### Computed density and band gap of selected crystals that contain calcium

Below are the density and band gap of 12 crystals that contain calcium. They were calculated, not measured. The method was PBE+D3, and the program was CP2K. The mean atomic mass was taken from the formula. The calculations do not affect it.

```
crystal,density (g/cm³),mean atomic mass (u),band gap (eV)
CaF2 (fluorite),3.10,26.02,7.2
CaCl2 (fluorite),2.43,36.99,4.9
SrCaO2 (P-6m2),4.26,39.92,3.1
Ca2PbO4 (Pbam),5.88,50.19,1.6
CaAlSiH (P3m1),2.34,24.04,0.4
CaCd2S3 (Cmmm),4.09,60.18,0.0
CaGa2 (P6/mmm),4.47,59.84,0.0
CaN2 (I4/mmm),2.94,22.70,0.0
CaBi3 (Cu3Au type),9.01,166.75,0.0
Ca2InGe (Fmmm),4.40,66.90,0.0
CaCu2PbSe4 (I-4),5.32,86.28,0.0
CaSi (Cmcm),2.45,34.08,0.0
```

The density and the mean atomic mass tend to rise together. This holds for most, though not necessarily all, entries. An exception appears with Ca2PbO4 and Ca2InGe. With 5.88 g/cm³, Ca2PbO4 has the higher density, while Ca2InGe has 4.40 g/cm³. The mean atomic mass of Ca2PbO4, 50.19 u, is lower than the 66.90 u of Ca2InGe.

Despite heavier atoms, Ca2InGe has the lower density. This follows from its volume per atom of 25.3 Å³. The corresponding value for Ca2PbO4 is 14.2 Å³. The volume ratio exceeds the mass ratio. The density ranges from 2.34 g/cm³ for CaAlSiH to 9.01 g/cm³ for CaBi3.